For 7 crystals of space group C2/m I computed the density, density of states near the Fermi level and mean nearest-neighbour distance with r2SCAN in VASP. The table gives the results.

<table>
<tr><th>crystal</th><th>density (g/cm³)</th><th>DOS within 0.2 eV of the Fermi level (states/eV per atom)</th><th>mean nearest-neighbour distance (Å)</th></tr>
<tr><td>Al3Cu4</td><td>6.2</td><td>0.23</td><td>2.5367</td></tr>
<tr><td>ZrNbW2C4</td><td>11.1</td><td>0.25</td><td>2.1791</td></tr>
<tr><td>Ta6CN2</td><td>15.3</td><td>0.40</td><td>2.1785</td></tr>
<tr><td>HfTi3N4</td><td>7.8</td><td>0.41</td><td>2.1189</td></tr>
<tr><td>W2Mo5</td><td>12.7</td><td>0.53</td><td>2.7321</td></tr>
<tr><td>Hf4CdPt</td><td>14.0</td><td>0.55</td><td>2.9216</td></tr>
<tr><td>Ti2Cr2C3</td><td>5.4</td><td>0.66</td><td>1.9936</td></tr>
</table>

The density of states near the Fermi level and the mean nearest-neighbour distance do not appear to be related in any clear way here. At the top of the range in density of states near the Fermi level is Ti2Cr2C3 with 0.66 states/eV per atom, at the bottom Al3Cu4 with 0.23 states/eV per atom.